Films that contain arsenic: mean nearest-neighbour distance and band gap

The table lists the mean nearest-neighbour distance and band gap of 11 films that contain arsenic. All values were calculated with PBE in the unnamed code.

\begin{tabular}{lrrrr}
\hline
crystal & crystal structure & film & mean nearest-neighbour distance (Å) & band gap (eV) \\
\hline
BAsO4(100) & I-4 & 4.6 Å & 1.494 & 2.8 \\
BAs(110) & zinc blende & 11.9 Å & 2.054 & 0.2 \\
CoNiAs2(11-20) & P-3m1 & 3.6 Å & 2.320 & 0.0 \\
HfNi4As2(001) & – & 8 Å, Ni at the surface & 2.393 & 0.0 \\
Al4SbAsP2(11-20) & R3m & 10.1 Å & 2.413 & 0.5 \\
Ga2In3As2P3(010) & Cm & 8.3 Å & 2.453 & 1.2 \\
Sb2As2Te3S3(010) & C2/m & 4.0 Å & 2.469 & 1.5 \\
TaNbAsP(100) & Imm2 & 6.7 Å & 2.494 & 0.0 \\
Al2InAs3(010) & Imm2 & 6.2 Å & 2.503 & 0.2 \\
In3AsP2(11-20) & P3m1 & 8.5 Å & 2.573 & 1.1 \\
GdCuAs2(100) & P4/nmm & 3.9 Å & 2.582 & 0.0 \\
\hline
\end{tabular}

Within this set, the mean nearest-neighbour distance does not follow the band gap in any evident way.